We calculated the elastic constant C12, elastic constant C44, formation energy and volume per atom of 9 crystals that contain thorium. The method was PBEsol, and the runs were done in the unnamed plane-wave code.

| crystal | structure | C12 (GPa) | C44 (GPa) | formation energy (eV/atom) | volume per atom (Å³) |
|---|---|---|---|---|---|
| ThSi2 | I4_1/amd | 88 | 51.6 | -0.676 | 19.980 |
| ThAl8Ni4 | I4/mmm | 67 | 74.8 | -0.562 | 14.504 |
| ThLaAg4 | P6/mmm | 81 | 27.8 | -0.212 | 22.609 |
| ThInTe | P4/nmm | 81 | 35.7 | -0.814 | 28.438 |
| ThHg2 | P6_3/mmc | 91 | 47.2 | -0.394 | 24.903 |
| ThNi2 | cubic Laves | 123 | 56.0 | -0.373 | 15.630 |
| ThNi2P2 | P4/nmm | 131 | 102.5 | -1.121 | 14.730 |
| Th2InH4 | I4/mcm | 64 | 65.0 | -0.551 | 13.693 |
| ThBiTe | P4/nmm | 80 | 28.0 | -0.937 | 30.147 |

In the table, ThNi2P2 has the highest elastic constant C12. That value is 131 GPa. At the other end sits Th2InH4, with 64 GPa. Now compare the elastic constant C12 with the elastic constant C44. In this table there is no clear relation between them.